For 8 crystals that contain sulfur, the elastic constant C12 and mean nearest-neighbour distance were calculated with PET-OMAD-S+D3(BJ), using UPET, and the results are collected in the following table. The mean atomic mass given in the table is not a result of the calculations but follows directly from the formula.

```
crystal     structure  mean atomic mass (u)  C12 (GPa)  mean nearest-neighbour distance (Å)
Zn4CdS5           R3m                  53.4       60.8                                 2.31
CdZnS2           P3m1                  60.5       56.5                                 2.35
Al4Se3S          P3m1                  47.1       30.7                                 2.40
Cu2S            Pn-3m                  53.1       86.8                                 2.09
Mg2SeS          P-4m2                  39.9       36.6                                 2.46
Zn3Te2S          P3m1                  80.6       41.5                                 2.45
Mo4TeSe3S4       P3m1                  73.0       59.7                                 2.44
MgZn5Te3S3       P3m1                  69.2       49.3                                 2.43
```

Crystals with a larger mean nearest-neighbour distance tend, on the whole, to have a lower elastic constant C12. One departure concerns Zn3Te2S and Al4Se3S. With a mean nearest-neighbour distance of 2.45 Å, Zn3Te2S exceeds Al4Se3S (2.40 Å), while its elastic constant C12, at 41.5 GPa, is higher than that of Al4Se3S, at 30.7 GPa. Within this set, the highest elastic constant C12 belongs to Cu2S (86.8 GPa), while the lowest elastic constant C12 is found for Al4Se3S (30.7 GPa).